I calculated the change in volume per atom and distance to the site's neighbours of 10 point defects in crystals that contain lead with PET-OMat-S, using UPET 0.3.1, and the table lists the results.

```
crystal,crystal structure,defect,change in volume (%),mean distance to neighbours (Å)
In4PbTe3,I4/mcm,8.33% Br,0.777,3.586
SnPbSeS,Pmm2,12.5% Ga,-1.645,2.978
SnPb4S5,Immm,12.5% Li,-3.559,2.884
Pb5SeS4,Immm,12.5% P,-0.789,2.928
SiGe2Pb,P-4m2,25% Ga,0.923,2.495
Au2Pb,cubic Laves,"Ag-doped, cell of 24 atoms",0.063,2.883
PbSe,rock salt,"Ti-doped, cell of 32 atoms",-2.324,2.773
RbPb2PBr2,P-6m2,"S-doped, cell of 24 atoms",0.448,3.071
ZrRuPb2O6,I4mm,4.17% N,0.644,2.037
La3In8Pb,Pmmm,12.5% Cd,-0.411,3.384
```

The change in volume per atom ranges from -3.559 % for SnPb4S5 with 12.5% Li to 0.923 % for SiGe2Pb with 25% Ga. I find no clear connection between change in volume per atom and distance to the site's neighbours among these crystals. Among the crystals that contain sulfur, 3 in all, the change in volume per atom averages -1.998 %. The remaining crystals average 0.017 %.